# Calculated density of states near the Fermi level and mean nearest-neighbour distance of crystals that contain tin

For 15 crystals that contain tin, the density of states near the Fermi level and mean nearest-neighbour distance given below were calculated at the rVV10 level using the unnamed code. The mean atomic mass column follows from the formulas and is not an outcome of the calculations.

| crystal | structure | DOS within 0.2 eV of the Fermi level (states/eV per atom) | mean nearest-neighbour distance (Å) | mean atomic mass (u) |
|---|---|---|---|---|
| ZrSnTe4 | P-3m1 | 0.4 | 2.98 | 120 |
| SiSnTe | P4/nmm | 0.5 | 2.96 | 91 |
| Sn2Pb2Te3Se3 | Cm | 0.5 | 2.94 | 127 |
| CdSnTe2 | P-6m2 | 0.4 | 2.91 | 122 |
| YSnPBr | R3m | 0.7 | 2.83 | 80 |
| HfSnTe2Se2 | P3m1 | 0.3 | 2.82 | 118 |
| CdSnSe2 | P4mm | 0.2 | 2.80 | 97 |
| CdSnSe2 | P-6m2 | 0.4 | 2.72 | 97 |
| NbSnSe2S2 | P-3m1 | 0.4 | 2.63 | 72 |
| TiSnS4 | P-6m2 | 0.5 | 2.57 | 49 |
| Mn3Sn | P6_3/mmc | 0.9 | 2.54 | 71 |
| WSnS4 | P3m1 | 0.3 | 2.53 | 72 |
| WSnSe2S2 | Cm | 0.3 | 2.50 | 87 |
| GeSn4C3 | R3m | 0.2 | 2.28 | 73 |
| SnGeSiC | R3m | 0.4 | 2.17 | 58 |

The mean nearest-neighbour distance ranges from 2.17 Å for SnGeSiC to 2.98 Å for ZrSnTe4. As a rule, though not without exception, the crystals with a larger mean nearest-neighbour distance also show a higher mean atomic mass. TiSnS4 and GeSn4C3 run against this tendency. The mean nearest-neighbour distance of TiSnS4 is larger (2.57 Å against 2.28 Å), yet its mean atomic mass is lower (49 u against 73 u). With mean nearest-neighbour distance values of 2.96 Å and 2.94 Å, SiSnTe and Sn2Pb2Te3Se3 are close in this respect. Their mean atomic mass, however, is 91 u and 127 u respectively.